## On the mean nearest-neighbour distance and density of crystals that contain silver

We calculated the mean nearest-neighbour distance and density of 17 crystals that contain silver with r2SCAN, running GPAW, and the values are set out in the table below. Unlike the other columns, the mean atomic mass was not calculated but taken from the chemical formula.

\begin{tabular}{lrrr}
\hline
crystal & mean nearest-neighbour distance (Å) & density (g/cm³) & mean atomic mass (u) \\
\hline
AgBr (zinc blende) & 2.71 & 5.08 & 93.89 \\
Ni3Ag3Sn2 (Pm) & 2.59 & 9.65 & 92.14 \\
AgPb (CsCl type) & 3.14 & 11.00 & 157.53 \\
MgAg (Cmcm) & 2.83 & 5.85 & 66.09 \\
TaAg (P4/nmm) & 2.80 & 13.52 & 144.41 \\
CuAg (Pmma) & 2.67 & 9.79 & 85.71 \\
La2ZnAgSb4 (P-4m2) & 3.04 & 7.30 & 117.26 \\
AlCu2Ag (Heusler) & 2.61 & 7.91 & 65.49 \\
AgSn2Pb2 (Ccc2) & 2.94 & 9.19 & 151.94 \\
Ag3Au (Cu3Au type) & 2.91 & 12.40 & 130.15 \\
AgSbTe2 (P4/mmm) & 3.02 & 7.18 & 121.21 \\
InAgO2 (R-3m) & 2.11 & 7.16 & 63.67 \\
NbAg (P4/nmm) & 2.83 & 9.39 & 100.39 \\
Nb3Ag (Fm-3m) & 2.85 & 8.99 & 96.65 \\
TiZnAg2 (Heusler) & 2.76 & 8.48 & 82.25 \\
Cu5Ag4Sn2Sb (Cm) & 2.75 & 9.31 & 92.37 \\
Sc3AgAs2Te2 (P-4m2) & 2.69 & 4.68 & 80.97 \\
\hline
\end{tabular}

As a tendency, the mean nearest-neighbour distance increased along with the mean atomic mass across the table. An exception was found in AgBr and MgAg. Although the mean atomic mass was higher for AgBr (93.89 u) than for MgAg (66.09 u), the mean nearest-neighbour distance of AgBr was smaller: 2.71 Å against 2.83 Å.